Table of surface energy and mean nearest-neighbour distance for films that contain aluminium

The surface energy and mean nearest-neighbour distance shown for these 19 films that contain aluminium come from EAM calculations run in LAMMPS 22 Jul 2025.

| crystal | crystal structure | film | surface energy (J/m²) | mean nearest-neighbour distance (Å) |
|---|---|---|---|---|
| MgAl2(10-11) | P-3m1 | 7.6 Å | 0.70 | 2.876 |
| AlAg3(100) | Pmmn | 9.2 Å | 0.94 | 2.832 |
| TiAl2(100) | Cmmm | 5.9 Å | 1.04 | 2.786 |
| ZrAl2(10-10) | P6_3/mmc | 9.2 Å | 1.16 | 2.783 |
| Al3Ag(11-20) | P-6m2 | 7.2 Å | 1.08 | 2.757 |
| AlAg4(10-11) | R-3m | 5.0 Å | 1.08 | 2.748 |
| Al2CuAg2(001) | C2/m | 4.6 Å | 1.24 | 2.716 |
| Al6Ni(11-20) | R-3m | 7.0 Å | 1.15 | 2.666 |
| Al7Ni(11-20) | P-6m2 | 5.7 Å | 1.14 | 2.651 |
| Al5Ni(001) | P2/m | 6.5 Å | 1.02 | 2.620 |
| Al4CuPt(110) | Cmme | 6.7 Å | 1.30 | 2.586 |
| Al2Ni(100) | C2/m | 6.3 Å | 1.61 | 2.558 |
| Al4Cu3(100) | C2/m | 13.0 Å | 1.22 | 2.552 |
| AlNiCu2(11-20) | P3m1 | 5.3 Å | 1.58 | 2.506 |
| AlCoNi(11-20) | P3m1 | 5.2 Å | 2.76 | 2.451 |
| AlCu(100) | C2/m | 8.9 Å | 1.20 | 2.449 |
| AlFeCo2(110) | P4/mmm | 6.1 Å | 1.68 | 2.447 |
| Al2CoNi(100) | I4/mmm | 10.1 Å | 2.37 | 2.442 |
| Al3Ni2(11-20) | P-3m1 | 6.0 Å | 1.60 | 2.420 |

- The highest surface energy is found for AlCoNi(11-20) and the lowest for MgAl2(10-11), with 2.76 J/m² and 0.70 J/m².
- Crystals with a higher surface energy tend to have a smaller mean nearest-neighbour distance, though not in every case.
- ZrAl2(10-10) runs against this: its surface energy is higher than that of Al5Ni(001) (1.16 J/m² against 1.02 J/m²), yet its mean nearest-neighbour distance is larger (2.783 Å against 2.620 Å).
- Crystals that contain cobalt, 3 in number, average 2.27 J/m² in surface energy. The remaining ones average 1.19 J/m².